Minimum direct gaps of crystals that contain indium

For this table we took 12 crystals that contain indium and ran LDA (VWN) calculations in FLEUR MaX-R8.1 to get their minimum direct gaps. The geometries came from an earlier relaxation with PBE. Mean atomic mass was taken straight from the formula rather than from the calculations.

```
crystal             minimum direct gap (eV)  mean atomic mass (u)
SrLaInO4 (I4mm)                        3.43                 57.91
BaLaInO4 (I4mm)                        3.33                 65.01
AlInO3 (R32)                           2.50                 37.96
ScAlIn2N4 (P-42m)                      1.51                 44.70
ScInN2 (P3m1)                          1.50                 46.95
Sr2NbInN4 (C2/m)                       0.97                 54.87
Y3Sc2InN6 (P3m1)                       0.96                 46.29
ScInPN (P3m1)                          0.88                 51.19
NaInO2 (R-3m)                          0.82                 42.45
Cs2InAgCl6 (Fm-3m)                     0.77                 70.12
Sc3InN4 (Pm-3m)                        0.64                 38.21
InP (zinc blende)                      0.21                 72.90
```

Put side by side, mean atomic mass and minimum direct gap showed no clear relation for these crystals. Averaged over the 4 crystals that contain oxygen, the minimum direct gap came to 2.52 eV, and over the rest to 0.93 eV.

Calculations of this sort did not show which of these crystals can be made, and some of them have only ever existed on paper.